# The effective electron mass and minimum direct gap of crystals of two elements

For 6 crystals of two elements, we collect here the effective electron mass and minimum direct gap as calculated with LAK using VASP. Before these calculations, all structures were relaxed with HSE06+D3. Unlike the other columns, the mean atomic mass comes from the formula alone rather than from the calculations.

```
crystal,structure,mean atomic mass (u),electron mass (mₑ),minimum direct gap (eV)
MoSe2,R3m,84.6,0.6,1.7
MoSe2,P6_3/mmc,84.6,0.6,1.6
Se2C,rutile,56.7,1.2,2.6
NiO2,CdI2 type,30.2,0.9,1.8
CO2,rutile,14.7,0.7,7.2
CO2,Pa-3,14.7,0.7,7.1
```

In this set the minimum direct gap and the mean atomic mass pull in opposite directions: where the minimum direct gap is larger, the mean atomic mass is mostly lower. Not every crystal follows this pattern. Compare Se2C and NiO2, whose minimum direct gap values are 2.6 eV and 1.8 eV, respectively. Although the minimum direct gap of Se2C is larger, its mean atomic mass (56.7 u) is higher than that of NiO2 (30.2 u).